### Calculated maximum atomic spin moments of crystals that contain strontium

For 9 crystals that contain strontium, the maximum atomic spin moments listed here come from calculations with LDA, carried out in SIESTA. All values refer to crystal structures that were relaxed beforehand with PBEsol. The mean atomic mass shown alongside follows from the formula alone and is not a calculated result.

| crystal | structure | max. spin moment of an atom (μB) | mean atomic mass (u) |
|---|---|---|---|
| SrLi9Co2 | P6/mmm | 1.1 | 22.33 |
| SrCaZrCrO6 | Pmmm | 1.7 | 36.69 |
| SrCoNO2 | P4/mmm | 0.3 | 38.51 |
| Sr2Mn2O5 | Pbam | 3.4 | 40.57 |
| SrYCoO4 | Cmmm | 0.5 | 42.78 |
| SrCaTaFeO6 | F-43m | 3.5 | 46.05 |
| Sr2NiWO6 | I4/m | 1.5 | 51.38 |
| NaSr6LiIr2O12 | R32 | 0.7 | 51.46 |
| SrMnCoAs2 | I-4m2 | 1.1 | 70.27 |

At one end of the range stands SrCaTaFeO6, whose maximum atomic spin moment of 3.5 μB is the largest here. At the other end is SrCoNO2, with 0.3 μB. The maximum atomic spin moment and the mean atomic mass show no clear connection in this table. A mean maximum atomic spin moment of 0.8 μB for the 4 crystals that contain cobalt stands against 2.2 μB for all the others.